Calculations with LDA, performed in GPAW, provide the densities of states near the Fermi level of the 13 crystals of space group P-62m gathered in the following table. The crystal structures entering these calculations had been relaxed with PBEsol in a prior step. The mean atomic mass is not a result of the calculations but follows directly from the chemical formula.

| crystal | DOS within 0.2 eV of the Fermi level (states/eV per atom) | mean atomic mass (u) |
|---|---|---|
| Hf6Ga2Re | 1.01 | 155 |
| HfRhGe | 0.67 | 118 |
| Hf3Co3SiGe2 | 0.71 | 98 |
| TaGaP | 0.46 | 94 |
| NbGaP | 0.51 | 65 |
| NbCoSi | 0.86 | 60 |
| TiCoGe | 0.83 | 60 |
| CoSiGe | 0.70 | 53 |
| CrGaP | 0.83 | 51 |
| VGaP | 0.73 | 51 |
| TiGaP | 0.72 | 50 |
| Ni6Si2B | 0.44 | 47 |
| VCoSi | 1.14 | 46 |

At one end of the range stands VCoSi, with a density of states near the Fermi level of 1.14 states/eV per atom, and at the other Ni6Si2B, with 0.44 states/eV per atom. For these crystals, the density of states near the Fermi level and the mean atomic mass appear to vary independently of one another. Consider Hf3Co3SiGe2 and TiGaP: their densities of states near the Fermi level nearly coincide (0.71 states/eV per atom and 0.72 states/eV per atom), whereas the mean atomic mass is 98 u for the former and 50 u for the latter. The 5 crystals that contain cobalt have a mean density of states near the Fermi level of 0.85 states/eV per atom, compared with 0.67 states/eV per atom for the rest.